Using VASP 6.6.1 at the PBE level, we calculated the density and volume per atom of 13 crystals that contain tin. The table summarizes the results. The column of mean atomic mass is derived from the formula alone.

\begin{tabular}{lrrrr}
\hline
crystal & structure & density (g/cm³) & volume per atom (Å³) & mean atomic mass (u) \\
\hline
Y5ZnTl2Sn & P4/mmm & 6.07 & 31.5 & 115 \\
NbSnTe4 & P-6m2 & 6.89 & 29.0 & 120 \\
GeSn2 & fluorite & 5.99 & 28.7 & 103 \\
Sn4SeS3 & P1 & 5.00 & 27.0 & 81 \\
Sn2F & Pn-3m & 5.31 & 26.8 & 85 \\
Si3Sn4 & C2 & 5.17 & 25.7 & 80 \\
Ge7Sn & P-4m2 & 5.12 & 25.4 & 78 \\
WSn & NiAs type & 11.34 & 22.1 & 151 \\
Si3Sn2 & P-6m2 & 4.88 & 21.9 & 64 \\
MgSn2N2 & P3m1 & 5.04 & 19.1 & 58 \\
Nb3Sn & Cu3Au type & 8.72 & 18.9 & 99 \\
SnC2 & Pn-3m & 4.24 & 18.6 & 48 \\
Zr3SnO8 & Cmmm & 5.55 & 13.0 & 43 \\
\hline
\end{tabular}

With 31.5 Å³, Y5ZnTl2Sn shows the largest volume per atom. Zr3SnO8 shows the smallest, with 13.0 Å³. A higher mean atomic mass mostly goes with a larger volume per atom. The trend does not hold for WSn and Sn4SeS3. Although the mean atomic mass of WSn is higher (151 u versus 81 u), its volume per atom, 22.1 Å³, is smaller than that of Sn4SeS3, 27.0 Å³.